Calculated density of states near the Fermi level, band gap and mean nearest-neighbour distance of crystals of space group P-43m

Below are 8 crystals of space group P-43m with their density of states near the Fermi level, band gap and mean nearest-neighbour distance, as calculated in Quantum ESPRESSO 7.5 with LDA.

| crystal | DOS within 0.2 eV of the Fermi level (states/eV per atom) | band gap (eV) | mean nearest-neighbour distance (Å) |
|---|---|---|---|
| Si7C | 0.06 | 0.000 | 2.11 |
| Al3SbN4 | 0.34 | 0.000 | 1.96 |
| GaIn3Bi4 | 0.10 | 0.000 | 2.79 |
| Ti3NbC4 | 0.41 | 0.000 | 2.02 |
| Fe4N | 1.16 | 0.000 | 1.74 |
| Al3AsN4 | 0.24 | 0.000 | 1.93 |
| TiAl3N4 | 0.47 | 0.000 | 1.90 |
| Ga4C | 0.32 | 0.000 | 2.01 |

There is a rough trend that the mean nearest-neighbour distance is smaller where the density of states near the Fermi level is higher. The trend breaks for Ti3NbC4 and Al3AsN4. Ti3NbC4 has a density of states near the Fermi level of 0.41 states/eV per atom and Al3AsN4 one of 0.24 states/eV per atom, yet the mean nearest-neighbour distance is 2.02 Å for Ti3NbC4 and 1.93 Å for Al3AsN4, so larger for Ti3NbC4.